## Crystals of four elements: maximum atomic spin moments

For 7 crystals of four elements, the maximum atomic spin moments given below were obtained from optB86b-vdW calculations carried out in VASP 6.6.1. Prior to these calculations, all structures were relaxed with rVV10. Of the quantities in the table, the mean atomic mass alone is fixed by the formula and is not a calculated result.

| crystal | mean atomic mass (u) | max. spin moment of an atom (μB) |
|---|---|---|
| TiReMo2Te8 (Pmm2) | 120.56 | 0.1 |
| FePtH4O4 (P2/m) | 31.90 | 3.6 |
| FeNiH4O4 (P2/m) | 18.26 | 3.7 |
| MnFeH4O4 (P2/m) | 17.88 | 4.5 |
| ReSnSe2S2 (P-3m1) | 87.83 | 0.8 |
| CoCuH4O4 (P-1) | 19.05 | 2.7 |
| CoAuH4O4 (P-1) | 32.39 | 1.5 |

A larger maximum atomic spin moment is, for most entries, accompanied by a lower mean atomic mass. The trend does not hold for FePtH4O4 and CoCuH4O4. Although the maximum atomic spin moment of FePtH4O4, 3.6 μB, is larger than that of CoCuH4O4, 2.7 μB, the mean atomic mass of FePtH4O4 (31.90 u) is higher than that of CoCuH4O4 (19.05 u). Among the entries, 3 crystals contain iron. Their mean maximum atomic spin moment is 3.9 μB, against 1.3 μB for the rest of the table. Whether each of these crystals can actually be made is not established by such calculations. Some are known only on paper.